Values of densities of states near the Fermi level are given for 14 crystals of two elements. They were obtained from LDA calculations run in CP2K 2026.2. The atomic positions and cell shapes come from an earlier relaxation with PBEsol. Unlike the other columns, the mean atomic mass requires no calculation beyond the formula.

| crystal | structure | DOS within 0.2 eV of the Fermi level (states/eV per atom) | mean atomic mass (u) |
|---|---|---|---|
| AlGa | C2/m | 0.383 | 48 |
| TiSi2 | Fddd | 0.362 | 35 |
| TiAl | Pmmm | 0.968 | 37 |
| ZrN | NiAs type | 0.259 | 53 |
| Fe4Co | I4/m | 0.554 | 56 |
| VNi3 | I4/mmm | 0.659 | 57 |
| CoSi2 | fluorite | 0.342 | 38 |
| Fe2Co | R32 | 1.400 | 57 |
| Ag2Sb | P4/nmm | 0.359 | 112 |
| Al2Cu | P2/m | 0.276 | 39 |
| MnP | Pnma | 0.538 | 43 |
| Co3Si2 | P-6m2 | 0.940 | 47 |
| Ag3Sn | Pmmn | 0.255 | 111 |
| MnO2 | Pnnm | 0.251 | 29 |

Sorting by density of states near the Fermi level does not bring the values of mean atomic mass into any recognizable order. Ag3Sn and MnO2 have almost the same density of states near the Fermi level (0.255 states/eV per atom and 0.251 states/eV per atom) but clearly different mean atomic mass (111 u and 29 u). The density of states near the Fermi level is highest for Fe2Co and lowest for MnO2, at 1.400 states/eV per atom and 0.251 states/eV per atom respectively.